PBE calculations in the unnamed plane-wave code gave the formation energy, degree of spin polarisation near the Fermi level and maximum atomic spin moment listed here for 12 crystals that contain cobalt.

| crystal | formation energy (eV/atom) | degree of spin polarisation (%) | max. spin moment of an atom (μB) |
|---|---|---|---|
| MnFe3CoPt3 (P-4m2) | -0.156 | 33.65 | 3.53 |
| Mn3Co3Pt2 (P4mm) | -0.049 | 34.69 | 3.47 |
| Mn2Co4HgGe (R-3m) | 0.047 | 36.43 | 2.85 |
| FeCoNiPd (P4mm) | 0.009 | 69.07 | 2.78 |
| FeCo (C2/m) | -0.027 | 59.10 | 2.70 |
| Mn2FeCo (F-43m) | 0.068 | 66.55 | 2.58 |
| Fe2Co3Ni2 (I4mm) | 0.009 | 60.25 | 2.53 |
| CoNiPdPt (Pmmm) | -0.016 | 70.51 | 2.02 |
| CoPdPtRu (Pmmm) | 0.148 | 14.84 | 1.91 |
| ZnCo4Pb (P-6m2) | 0.419 | 67.68 | 1.66 |
| Co2Cu (I4/mmm) | 0.113 | 67.36 | 1.64 |
| MgCoAgSb (Pmn2_1) | 0.039 | 15.07 | 0.27 |

CoNiPdPt has the highest degree of spin polarisation near the Fermi level in the table, 70.51 %, and CoPdPtRu the lowest, 14.84 %. No clear link between maximum atomic spin moment and degree of spin polarisation near the Fermi level appears in these values. Mean degree of spin polarisation near the Fermi level: 66.61 % for the 3 crystals that contain nickel, 43.93 % for the rest.